Films with (10-10) faces that contain tellurium: surface energy and work function from calculation

We calculated the surface energy and work function of 11 films with (10-10) faces that contain tellurium using PBEsol as implemented in VASP 6.6.1. The table below collects the values.

```
crystal            crystal structure    film  surface energy (J/m²)  work function (eV)
LuTe(10-10)                NiAs type  10.4 Å                  0.695                 3.5
SnPb2Te2Se(10-10)              P-3m1   3.8 Å                  0.554                 4.1
SbTe(10-10)                    P-3m1  12.4 Å                  0.485                 4.1
HgTe(10-10)                   P3_221   9.1 Å                  0.440                 4.5
PtTe(10-10)                NiAs type   3.7 Å                  0.414                 4.6
RhTe2(10-10)               CdI2 type  16.9 Å                  0.801                 4.6
MnFeTe2(10-10)                 P-3m1  14.1 Å                  0.769                 4.6
NiTe(10-10)                NiAs type  13.8 Å                  0.629                 4.7
ZnNiTe2(10-10)                 P-3m1  11.0 Å                  0.399                 4.8
PdTe2(10-10)               CdI2 type  10.5 Å                  0.536                 4.9
PtTeSe(10-10)                  P-3m1  10.2 Å                  0.680                 5.0
```

In this table, the work function and the surface energy showed no clear relation to each other. No crystal in the table exceeded the surface energy of RhTe2(10-10), which came to 0.801 J/m², and none fell below the 0.399 J/m² of ZnNiTe2(10-10).